### Table of change in volume per atom, substitution energy and distance to the site's neighbours, silicon-doped crystals that contain phosphorus

For 12 silicon-doped crystals that contain phosphorus I calculated change in volume per atom, substitution energy and distance to the site's neighbours with PET-OMat-S. The runs were done in UPET 0.3.1, and the results are in the table.

\begin{tabular}{lrrrrr}
\hline
crystal & crystal structure & defect & change in volume (\%) & substitution energy (eV) & mean distance to neighbours (Å) \\
\hline
GaP & wurtzite & Si-doped, +0.75\% biaxial strain in the (0001) plane, cell of 36 atoms & -0.352 & 0.7 & 2.3100 \\
Ga3AsP2 & P3m1 & Si-doped, cell of 24 atoms & 0.819 & 1.4 & 2.3884 \\
Ga3SbAsP & P3m1 & Si-doped, cell of 24 atoms & 0.018 & 1.2 & 2.4001 \\
Ga5InAs5P & P3m1 & Si-doped, cell of 36 atoms & -0.386 & 1.1 & 2.4120 \\
Al2Ga4As3P3 & P3m1 & Si-doped, cell of 36 atoms & 0.627 & 1.6 & 2.4169 \\
GaIn2BiP2 & P3m1 & Si-doped, cell of 24 atoms & -3.575 & 0.2 & 2.4725 \\
GaIn3As2P2 & R3m & Si-doped, cell of 32 atoms & -0.401 & 1.2 & 2.4947 \\
Al3InAs2P2 & Pm & Si-doped, +2.4\% biaxial strain in the (001) plane, cell of 32 atoms & 0.353 & 1.7 & 2.4965 \\
Ga2In3AsP4 & R3m & Si-doped, cell of 30 atoms & 0.395 & 1.2 & 2.4980 \\
Ta2AsP & Imm2 & Si-doped, cell of 36 atoms & 0.367 & 1.4 & 2.5854 \\
TaGaCd2P4 & Pmm2 & Si-doped, cell of 32 atoms & 0.337 & 1.9 & 2.5880 \\
Al4In2As5P & P3m1 & Si-doped, cell of 36 atoms & -0.080 & 1.0 & 2.6850 \\
\hline
\end{tabular}

Of all entries, Si-doped TaGaCd2P4 has the highest substitution energy, at 1.9 eV. Si-doped GaIn2BiP2 has the lowest, at 0.2 eV. As a rule, substitution energy and change in volume per atom go up together here: a higher substitution energy mostly comes with a larger change in volume per atom. Si-doped TaGaCd2P4 goes against this: its substitution energy is higher than that of Si-doped Ga3AsP2 (1.9 eV against 1.4 eV), yet its change in volume per atom is smaller (0.337 % against 0.819 %).

The defects are neutral, and their energies are for atoms exchanged with the pure elements.